### A table of electron affinity, band gap and ionisation energy for films with (110) faces

We used GPAW with HSE06@PBE to calculate the electron affinity, band gap and ionisation energy of 13 films with (110) faces, and the table summarizes what came out. Before the calculations, the structures were relaxed with a different method, r2SCAN.

| crystal | crystal structure | film | electron affinity (eV) | band gap (eV) | ionisation energy (eV) |
|---|---|---|---|---|---|
| K2SiF6(110) | Fm-3m | 8.6 Å | 1.2 | 8.9 | 10.09 |
| LiCl(110) | rock salt | 8.9 Å | 1.4 | 6.3 | 7.62 |
| BaWO4(110) | I4_1/amd | 8.5 Å | 2.2 | 6.1 | 8.25 |
| BaSe(110) | rock salt | 6.9 Å | 2.2 | 1.9 | 4.08 |
| Si2N2O(110) | Cmc2_1 | 14.2 Å | 2.4 | 5.3 | 7.67 |
| Ba2YNbO6(110) | Fm-3m | 6.0 Å | 2.5 | 3.7 | 6.15 |
| SnC(110) | zinc blende | 10.8 Å, H-capped | 2.5 | 2.4 | 4.89 |
| ZnS(110) | zinc blende | 11.6 Å | 3.3 | 3.5 | 6.87 |
| ZnSe(110) | zinc blende | 11.9 Å | 3.7 | 2.7 | 6.34 |
| AlSb(110) | zinc blende | 13.2 Å | 3.9 | 1.3 | 5.15 |
| Cd3TeSe2(110) | Cmc2_1 | 8.7 Å | 3.9 | 2.2 | 6.13 |
| CdS(110) | zinc blende | 8.2 Å | 4.1 | 2.5 | 6.66 |
| GaAs(110) | zinc blende | 6.1 Å | 4.5 | 0.9 | 5.39 |

As a rule, though not in every case, the crystals with a larger band gap are those with a smaller electron affinity. ZnS(110) and BaSe(110) run against this tendency. Although the band gap of ZnS(110) is larger, 3.5 eV as against 1.9 eV, its electron affinity (3.3 eV) is larger than that of BaSe(110) (2.2 eV). GaAs(110) stands out with the largest electron affinity, 4.5 eV, whereas the smallest value, 1.2 eV, is found for K2SiF6(110).